I ran PET-MAD-S 1.6 calculations in UPET for 8 crystals of the WC type that contain ruthenium, and the table gives the resulting volume per atom and lattice parameter c. I took the mean atomic mass directly from the formula, as it did not come out of the calculations.

```
crystal  volume per atom (Å³)  c (Å)  mean atomic mass (u)
AuRu                     15.4   4.58                149.02
PtRu                     14.4   4.41                148.07
IrRu                     13.9   4.35                146.64
RhRu                     13.6   4.32                101.99
RuMo                     14.6   4.29                 98.51
CuRu                     12.8   4.34                 82.31
TiRu                     15.0   3.87                 74.47
AlRu                     13.9   3.90                 64.03
```

The lattice parameter c ranged from 3.87 Å for TiRu up to 4.58 Å for AuRu. There was a general tendency for a higher mean atomic mass to go with a larger lattice parameter c. One exception was RhRu: its mean atomic mass was higher than that of CuRu (101.99 u against 82.31 u), yet its lattice parameter c was smaller (4.32 Å against 4.34 Å).